**Calculated minimum direct gap and electron affinity for films with (001) faces**

Each of the 17 films with (001) faces in this table has its minimum direct gap and electron affinity given, calculated with HSE06@PBE in GPAW 26.7.0. Before these calculations, the structures had been relaxed with PBEsol.

```
crystal         crystal structure                     film  minimum direct gap (eV)  electron affinity (eV)
PtI2(001)                  P2_1/c                   13.4 Å                    1.362                     5.2
GeO2(001)                    Pbcn                    7.2 Å                    3.822                     5.0
InSe(001)                    Pnnm                    6.2 Å                    1.444                     4.6
ZrS2(001)                  P2_1/c                   12.4 Å                    2.185                     3.9
InS(001)                     Pnnm                    3.9 Å                    2.220                     3.8
Na3Ag2Cl5(001)                  –  14 Å, Ag at the surface                    4.630                     3.7
PbTe(001)               rock salt                    9.6 Å                    1.120                     3.5
Ta3N5(001)                   Cmcm                   15.4 Å                    2.583                     3.0
Mg2Zn3F10(001)                  –   8 Å, Mg at the surface                    6.937                     2.5
BaSe(001)               rock salt                   13.1 Å                    2.721                     2.1
HfO2(001)                  rutile                    6.4 Å                    5.877                     1.9
NaCl(001)               rock salt                    8.4 Å                    6.347                     1.4
CsCl(001)               rock salt                   10.4 Å                    5.943                     0.9
NaF(001)                rock salt                   11.6 Å                    7.756                     0.9
NaH(001)                rock salt                   12.0 Å                    4.865                     0.8
C(001)                       Ia-3          8.9 Å, H-capped                    3.237                     0.8
KF(001)                 rock salt                   21.2 Å                    7.179                     0.7
```

Crystals with a larger electron affinity mostly have a smaller minimum direct gap. Mg2Zn3F10(001) and C(001) go against this. Mg2Zn3F10(001) has the larger electron affinity, 2.5 eV to 0.8 eV, while its minimum direct gap of 6.937 eV is larger than the 3.237 eV of C(001). The electron affinity ranges from 0.7 eV for KF(001) up to 5.2 eV for PtI2(001).